Calculated mean nearest-neighbour distance and density for 10 crystals of space group Imm2 that contain oxygen are given in the table. The calculations used PET-OMat-S as implemented in UPET 0.3.1.

```
crystal,mean nearest-neighbour distance (Å),density (g/cm³)
Zr3SiO4,2.2463,5.979
Hf3SiO4,2.2234,10.226
BaCaZr2O6,2.1903,5.301
Ba3SrNi4O8,2.1111,5.640
Ti3SiO4,2.0952,4.663
LaYAl2O6,1.9982,5.807
TiTa2CrO8,1.9915,7.147
Hf2SiPbO8,1.9343,8.355
CrOsW2O12,1.8769,5.968
Ti2SiGeO8,1.8544,4.585
```

Of the crystals listed, Zr3SiO4 has the largest mean nearest-neighbour distance, at 2.2463 Å, while Ti2SiGeO8 has the smallest, at 1.8544 Å. The mean nearest-neighbour distance does not follow the density in any recognisable pattern here. Going down the group in the series Ti3SiO4 2.0952 Å, Zr3SiO4 2.2463 Å, Hf3SiO4 2.2234 Å, the mean nearest-neighbour distance does not change in one direction.